Here you find 9 crystals that contain silicon with their mean nearest-neighbour distance, effective electron mass and minimum direct gap, each calculated with PBE in VASP.

```
crystal            mean nearest-neighbour distance (Å)  electron mass (mₑ)  minimum direct gap (eV)
TaInSi2O8 (I-4m2)                               1.7223                 1.5                     3.84
HfSiO4 (C222_1)                                 1.7310                 0.7                     4.68
SnSiO4 (Ima2)                                   1.7315                 0.7                     2.36
ZrSiN2O (Cm)                                    1.7867                 1.3                     2.77
Si2GeSnO8 (Cmm2)                                1.8294                 0.3                     2.10
Hf3Si3N8 (P-6)                                  1.8365                 0.4                     2.29
RbScSiO4 (P6_3)                                 1.8950                 0.5                     4.33
Si3Sn2C5 (P3m1)                                 1.9604                 0.4                     1.87
SiGePb2C4 (P3m1)                                2.0268                 0.1                     0.30
```

As the mean nearest-neighbour distance rises, the effective electron mass tends to fall. The tendency breaks for RbScSiO4 and Si2GeSnO8. With 1.8950 Å against 1.8294 Å, the mean nearest-neighbour distance of RbScSiO4 is larger, yet its effective electron mass (0.5 mₑ) is larger than that of Si2GeSnO8 (0.3 mₑ).